Table of density of states near the Fermi level and work function: films that contain zirconium

This table holds density of states near the Fermi level and work function of 6 films that contain zirconium, all worked out by calculation in GPAW with SCAN. The structures used here were relaxed in advance at the PBE level.

```
crystal	crystal structure	film	DOS within 0.2 eV of the Fermi level (states/eV per atom)	work function (eV)
ZrHfC2(110)	P4/mmm	9.4 Å	0.13	4.09
Zr3Pt2Si5(010)	–	10 Å, Pt at the surface	0.43	5.18
Zr2Cd3Ir3(111)	–	9 Å, Cd at the surface	0.44	4.33
ZrPtGe2(010)	Pmn2_1	12.5 Å	0.49	3.86
ZrNi(001)	Cmcm	8.1 Å	0.82	3.99
ZrIr3(111)	–	9 Å, Ir at the surface	1.03	4.80
```

Of the crystals listed, Zr3Pt2Si5(010) has the largest work function (5.18 eV). The smallest belongs to ZrPtGe2(010) (3.86 eV). There is no clear relation between the work function and the density of states near the Fermi level in this table.